Here we look at 6 crystals of four elements. The table shows their band gap on the k-point mesh and net spin moment per atom. We calculated these values with r2SCAN, using VASP. The crystal structures were relaxed before these calculations. This was done with another method, PBE+U. Gaps under 0.1 eV are given as zero. The column with the mean atomic mass needs no calculation. You can get it from the formula alone.

| crystal | structure | gap on the k-point mesh (eV) | net moment per atom (μB) | mean atomic mass (u) |
|---|---|---|---|---|
| RbMgFeF6 | Imma | 2.66 | 0.0 | 31 |
| Li2CrGeO5 | Pmn2_1 | 0.46 | 0.2 | 24 |
| CsRb3Cr2F12 | P-4m2 | 0.67 | 0.2 | 40 |
| LiCr2Te2O10 | C2/m | 0.00 | 0.3 | 35 |
| MnCrAgO4 | Cmcm | 0.00 | 0.9 | 40 |
| Sr2Cr2CoO6 | I4/mmm | 0.00 | 0.9 | 39 |

The net spin moment per atom and the band gap on the k-point mesh tend to move in opposite directions. Where the net spin moment per atom is larger, the band gap on the k-point mesh is usually smaller. A few crystals may not follow this.

Not every crystal here has been made. Some exist only on paper, and calculations of this kind cannot tell us which ones can be.